**Exercise: work function and mean nearest-neighbour distance for films with (10-10) faces**

Below are 9 films with (10-10) faces. For each one the work function and mean nearest-neighbour distance were calculated with r2SCAN, using the unnamed plane-wave code.

| crystal | crystal structure | film | work function (eV) | mean nearest-neighbour distance (Å) |
|---|---|---|---|---|
| AlAgO2(10-10) | R-3m | 5.8 Å | 5.7 | 1.89 |
| LuS(10-10) | NiAs type | 18.8 Å | 3.8 | 2.69 |
| CuAuSn2(10-10) | – | 7 Å, Sn at the surface | 4.3 | 2.63 |
| Mo2C(10-10) | P-31m | 18.0 Å | 4.4 | 2.08 |
| Ti4Ta(10-10) | – | 13 Å, Ta at the surface | 4.0 | 2.71 |
| Zn2Ag(10-10) | P6_3/mmc | 13.1 Å | 4.3 | 2.59 |
| YZrN2(10-10) | R-3m | 9.5 Å | 3.7 | 2.19 |
| ZrTa2N3(10-10) | P-62m | 9.2 Å | 4.9 | 2.06 |
| WN(10-10) | wurtzite | 7.5 Å | 4.4 | 1.97 |

Sort the crystals by work function. The mean nearest-neighbour distance then mostly falls. So a larger work function tends to mean a smaller mean nearest-neighbour distance. CuAuSn2(10-10) has a larger work function than YZrN2(10-10) (4.3 eV against 3.7 eV). Yet its mean nearest-neighbour distance is larger: 2.63 Å against 2.19 Å. Ti4Ta(10-10) has the largest mean nearest-neighbour distance in the table, 2.71 Å. The smallest mean nearest-neighbour distance belongs to AlAgO2(10-10), with 1.89 Å.